Crystals that contain aluminium: density, maximum zone-centre phonon frequency without LO shift and minimum optical phonon frequency

For 14 crystals that contain aluminium, the density, maximum zone-centre phonon frequency without LO shift and minimum optical phonon frequency were calculated with PET-MAD-S 1.6+D3(BJ) using UPET, and the results are given below.

```
crystal      structure  density (g/cm³)  max. phonon at Γ, no LO shift (cm⁻¹)  min. optical phonon at Γ (cm⁻¹)
Ga3AlN4          P-43m             5.50                                715.79                           198.12
ScAlN2            R-3m             4.31                                736.08                           248.61
Al5InP6           C222             2.87                                448.29                            90.75
AlB5Sb6           Amm2             4.70                                802.17                          -157.35
Al2InAsP2         P3m1             3.73                                438.12                            55.92
Al4SbAs3         P-43m             3.91                                385.91                            84.33
Sc4AlN5         I4/mmm             4.33                                783.03                           -67.18
Al2GaIn2P5         R3m             3.81                                461.60                            43.52
Al4SbAs3           R3m             3.91                                380.84                            49.07
GaAlN2          P4/mmm             5.94                                666.41                           236.08
Al2GaBN4            Cm             4.24                                939.82                           122.60
Al2Ga2SbAs3       Amm2             4.66                                375.68                            56.99
Al2Cu2SeS3          C2             3.94                                435.18                            63.80
InAlSb2          I-42d             5.07                                315.49                            45.28
```

The density ranges from 2.87 g/cm³ for Al5InP6 to 5.94 g/cm³ for GaAlN2. In this table, the density does not follow the maximum zone-centre phonon frequency without LO shift in any clear way. When the table is divided into the 3 crystals that contain phosphorus and the rest, mean values of the density of 3.47 g/cm³ and 4.59 g/cm³ are found. The phonon frequencies are tabulated with imaginary values written as negative numbers. Any negative value therefore marks the structure as unstable in this form.